The change in volume per atom, distance to the site's neighbours and substitution energy shown in the table for 9 scandium-doped crystals are not measured but computed, using PBEsol as implemented in VASP 6.6.1.

| crystal | crystal structure | defect | change in volume (%) | mean distance to neighbours (Å) | substitution energy (eV) |
|---|---|---|---|---|---|
| SrTiO3 | I4/mcm | Sc-doped, cell of 40 atoms | 1.8 | 2.049 | 1.77 |
| Ta3WMo3 | R3m | Sc-doped, −2.25% biaxial strain in the (0001) plane, cell of 28 atoms | 0.3 | 2.943 | 0.89 |
| YB2C2 | P4/mbm | Sc-doped, cell of 40 atoms | −1.2 | 2.646 | 0.56 |
| Zr2CN | P4/mmm | Sc-doped, cell of 32 atoms | −0.2 | 2.306 | −0.08 |
| TiS2 | I4_1/amd | Sc-doped, cell of 24 atoms | 2.3 | 2.527 | −0.17 |
| TaRu | R-3m | Sc-doped, cell of 32 atoms | 1.0 | 2.868 | −0.33 |
| Zr3CN2 | P-3m1 | Sc-doped, cell of 24 atoms | −0.4 | 2.266 | −0.43 |
| Nb2PC | P6_3/mmc | Sc-doped, cell of 32 atoms | 0.4 | 2.245 | −0.74 |
| NbW2 | cubic Laves | Sc-doped, cell of 24 atoms | 0.5 | 3.125 | −0.79 |

Knowing the distance to the site's neighbours of a crystal in this table tells us little about its change in volume per atom, since the two are not related in any evident way. Of all the crystals in the table, Sc-doped TiS2 has the largest change in volume per atom, at 2.3 %, whereas Sc-doped YB2C2 has the smallest change in volume per atom, at −1.2 %.